Longitudinal speed of sound, Debye temperature, formation energy and shear modulus across crystals of space group Fm-3m

For 9 crystals of space group Fm-3m, the longitudinal speed of sound, Debye temperature, formation energy and shear modulus below were calculated with PBE in the unnamed code.

| crystal | longitudinal speed of sound (km/s) | elastic Debye temperature (K) | formation energy (eV/atom) | shear modulus (GPa) |
|---|---|---|---|---|
| AgAu7 | 3.13 | 159.03 | -0.0244 | 26.2 |
| Ti6AgAu | 4.51 | 212.05 | -0.0765 | 18.8 |
| CaLaBi2O6 | 4.96 | 317.31 | -1.5853 | 40.3 |
| Li6MnCl8 | 4.65 | 333.79 | -1.7086 | 16.2 |
| TaMo3 | 5.70 | 393.70 | -0.1145 | 107.3 |
| KHf2AlO6 | 6.26 | 462.71 | -2.2700 | 69.2 |
| KYHf2O6 | 6.43 | 497.39 | -2.9767 | 90.3 |
| MnFeNi6 | 6.11 | 501.85 | -0.1116 | 98.2 |
| BaCaRu2O6 | 6.47 | 503.01 | -1.6898 | 77.8 |

AgAu7 has the highest formation energy in the table (-0.0244 eV/atom), and KYHf2O6 has the lowest (-2.9767 eV/atom). Crystals with a higher longitudinal speed of sound mostly have a lower formation energy. Compare MnFeNi6 and Li6MnCl8: the longitudinal speed of sound is 6.11 km/s against 4.65 km/s, the formation energy -0.1116 eV/atom against -1.7086 eV/atom, so MnFeNi6 combines a higher longitudinal speed of sound with a formation energy that is higher. The tendency also fails for BaCaRu2O6 and KHf2AlO6. Although the longitudinal speed of sound of BaCaRu2O6 is higher (6.47 km/s against 6.26 km/s), its formation energy is higher (-1.6898 eV/atom against -2.2700 eV/atom for KHf2AlO6). The formation energy of KYHf2O6 is -2.9767 eV/atom, that of BaCaRu2O6 -1.6898 eV/atom, although their longitudinal speed of sound is nearly the same (6.43 km/s against 6.47 km/s). The formation energy averages -2.1305 eV/atom over the 4 crystals that contain oxygen and -0.4071 eV/atom over all others.